Films with (110) faces: minimum direct gap and ionisation energy

The table below lists the minimum direct gap and ionisation energy of 11 films with (110) faces, calculated with HSE06@PBE in GPAW. Prior to these calculations, the crystal structures were relaxed with PBEsol.

```
crystal	crystal structure	film	minimum direct gap (eV)	ionisation energy (eV)
LiCl(110)	rock salt	16.1 Å	6.40	7.67
NaCl(110)	rock salt	4.0 Å	5.77	7.53
In5Sb3As2(110)	–	12 Å, As at the surface	0.87	4.89
GaAs(110)	zinc blende	22.0 Å	1.40	5.24
HfSiO4(110)	I4_1/amd	4.6 Å	5.79	9.12
BaO(110)	rock salt	9.8 Å	2.77	3.74
SiGe(110)	zinc blende	5.9 Å, H-capped	2.16	5.05
BN(110)	–	8 Å, B at the surface	4.62	7.50
SnSiO4(110)	C222_1	15.3 Å	4.57	9.65
InAlN2(110)	I-42d	8.3 Å	2.10	6.08
GaP(110)	zinc blende	3.8 Å	2.83	6.03
```

The minimum direct gap ranges from 0.87 eV for In5Sb3As2(110) to 6.40 eV for LiCl(110). In most cases, a higher ionisation energy is accompanied by a larger minimum direct gap. GaAs(110) departs from this tendency: its ionisation energy is higher than that of BaO(110) (5.24 eV against 3.74 eV), yet its minimum direct gap is smaller (1.40 eV against 2.77 eV).